The values in the table below are the density, formation energy and mean nearest-neighbour distance of 16 crystals that contain ruthenium, calculated with r2SCAN using VASP 6.6.1.

| crystal | density (g/cm³) | formation energy (eV/atom) | mean nearest-neighbour distance (Å) |
|---|---|---|---|
| RuWC2 (P3m1) | 10.4 | 0.533 | 1.9813 |
| TiRuWN3 (Pm) | 10.2 | -0.571 | 2.0553 |
| Ta2Nb2RuMoN6 (P-6) | 10.1 | -0.741 | 2.0590 |
| Ta2RuN3 (P3) | 12.4 | -0.722 | 2.0656 |
| HfTiRu2N2 (Pm) | 10.2 | -0.698 | 2.0771 |
| Ba2LaRuO6 (C2/m) | 6.5 | -2.708 | 2.1603 |
| Ru4Si3C (R3) | 8.3 | -0.222 | 2.1989 |
| Ru8Ge2BP (I4mm) | 10.1 | 0.030 | 2.2812 |
| Co2PdRu2Si10 (R3m) | 5.6 | -0.315 | 2.3473 |
| Ru2Si (P6_3/mmc) | 9.7 | -0.141 | 2.4802 |
| Ta2Ru3MoSi3 (Amm2) | 10.8 | -0.576 | 2.4939 |
| Al3NiCuRu (Amm2) | 6.7 | -0.602 | 2.5186 |
| ScNbRu2Si2 (Pmn2_1) | 7.2 | -0.827 | 2.5265 |
| TiPtRuW (P4mm) | 14.3 | -0.328 | 2.5772 |
| VRu (CsCl type) | 9.4 | -0.274 | 2.5889 |
| ZrRuTe (half-Heusler) | 8.5 | -0.833 | 2.7254 |

Sorting the table by formation energy does not bring the density into any recognisable order.